**Crystals of space group I-4m2: formation energy and elastic constant C12**

The formation energy and elastic constant C12 of 13 crystals of space group I-4m2 were calculated with MACE-MPA-0 in MACE and are tabulated below.

```json
[
  {"crystal": "TaAl2Ir", "formation energy (eV/atom)": -0.45, "C12 (GPa)": 186},
  {"crystal": "HfCoPdSi2", "formation energy (eV/atom)": -0.71, "C12 (GPa)": 139},
  {"crystal": "Cu2AgPt", "formation energy (eV/atom)": -0.01, "C12 (GPa)": 138},
  {"crystal": "ZrNiRuSi2", "formation energy (eV/atom)": -0.79, "C12 (GPa)": 129},
  {"crystal": "ScTaO4", "formation energy (eV/atom)": -3.37, "C12 (GPa)": 104},
  {"crystal": "MgGaCu2", "formation energy (eV/atom)": -0.11, "C12 (GPa)": 88},
  {"crystal": "ErNiCuSi2", "formation energy (eV/atom)": -0.72, "C12 (GPa)": 60},
  {"crystal": "HfCdAs2O8", "formation energy (eV/atom)": -1.93, "C12 (GPa)": 52},
  {"crystal": "Al5SbAs4", "formation energy (eV/atom)": -0.41, "C12 (GPa)": 36},
  {"crystal": "KFeNiAs2", "formation energy (eV/atom)": -0.35, "C12 (GPa)": 32},
  {"crystal": "Ga5As4P", "formation energy (eV/atom)": -0.36, "C12 (GPa)": 30},
  {"crystal": "In5As4P", "formation energy (eV/atom)": -0.24, "C12 (GPa)": 28},
  {"crystal": "RbMg2AsSe", "formation energy (eV/atom)": -0.78, "C12 (GPa)": 28}
]
```

The formation energy ranges from -3.37 eV/atom for ScTaO4 to -0.01 eV/atom for Cu2AgPt. The table shows no clear relation between elastic constant C12 and formation energy.